**Work function and density of states near the Fermi level of films with (110) faces**

The table below lists the work function and density of states near the Fermi level of 13 films with (110) faces, calculated with r2SCAN in VASP. The underlying structures are those obtained from an earlier relaxation with PBEsol.

```
crystal           crystal structure                     film  work function (eV)  DOS within 0.2 eV of the Fermi level (states/eV per atom)
LaAlGe(110)                       –   8 Å, Al at the surface                3.59                                                      0.469
NiSi(110)                      Pmmn                    6.6 Å                4.87                                                      0.297
CoNiSi4(110)               I4_1/amd                    3.8 Å                4.69                                                      0.444
ZrNbCN(110)                  P4/mmm                    6.7 Å                2.76                                                      0.414
HfTi2CN2(110)                I4/mmm                    6.6 Å                2.89                                                      0.269
Mn2FeNi(110)                 P4/mmm                    4.0 Å                4.11                                                      0.619
Fe4Ni(110)                     I4/m                   13.3 Å                3.95                                                      0.763
Sc5NiCu2Ag2(110)                  –   9 Å, Cu at the surface                3.33                                                      0.899
In3Ag5Au(110)                     –  12 Å, In at the surface                3.94                                                      0.350
Co2Ni(110)                   I4/mmm                    5.2 Å                4.56                                                      0.783
AlIr(110)                         –  11 Å, Al at the surface                5.16                                                      0.301
Ru2SiGe(110)                 P4/mmm                    6.3 Å                4.79                                                      0.501
TaVC2(110)                   P4/mmm                    4.3 Å                3.44                                                      0.448
```

Among the entries, AlIr(110) has the largest work function, at 5.16 eV, and ZrNbCN(110) has the smallest work function, at 2.76 eV. The density of states near the Fermi level and the work function do not appear to be related in any systematic way for these crystals. The crystals CoNiSi4(110) and TaVC2(110) have nearly the same density of states near the Fermi level (0.444 states/eV per atom and 0.448 states/eV per atom) but clearly different values of work function (4.69 eV and 3.44 eV). The 3 crystals that contain carbon have a mean work function of 3.03 eV, compared with 4.30 eV for the remaining ones.